# On the band gap, density and mean nearest-neighbour distance of crystals that contain zinc

For 10 crystals that contain zinc we list here the band gap, density and mean nearest-neighbour distance, which were obtained from calculations with PBE+D3(BJ), carried out in GPAW. It is well established that PBE+D3(BJ) tends to give band gaps smaller than those found by measurement.

| crystal | band gap (eV) | density (g/cm³) | mean nearest-neighbour distance (Å) |
|---|---|---|---|
| ZnBeS2 (P3m1) | 3.067 | 3.4 | 2.1545 |
| ZnCuCl4 (P-4m2) | 0.000 | 3.2 | 2.2672 |
| ZnCdAs2S6 (C2) | 1.506 | 4.0 | 2.2724 |
| ZnGeAs2 (I-42d) | 0.184 | 5.3 | 2.4456 |
| ZnSe (P6_3mc) | 1.347 | 5.3 | 2.4470 |
| ZnHg2SeS2 (I-4m2) | 0.000 | 6.8 | 2.4803 |
| ZnHgPI (P3m1) | 0.146 | 6.4 | 2.5473 |
| ZnCu2GeTe4 (I-42m) | 0.000 | 6.0 | 2.5635 |
| ZnSe (NiAs type) | 0.000 | 6.5 | 2.6485 |
| ZnPbTe2 (P6_3mc) | 0.383 | 6.5 | 2.7552 |

The mean nearest-neighbour distances range from 2.1545 Å for ZnBeS2 up to 2.7552 Å for ZnPbTe2. Comparing the density with the mean nearest-neighbour distance, one finds that the two mostly rise together, a higher density going with a larger mean nearest-neighbour distance in most of the table. Compare ZnHg2SeS2 and ZnCu2GeTe4. Although the density of ZnHg2SeS2 is higher (6.8 g/cm³ against 6.0 g/cm³), its mean nearest-neighbour distance (2.4803 Å) is smaller than the 2.5635 Å of ZnCu2GeTe4.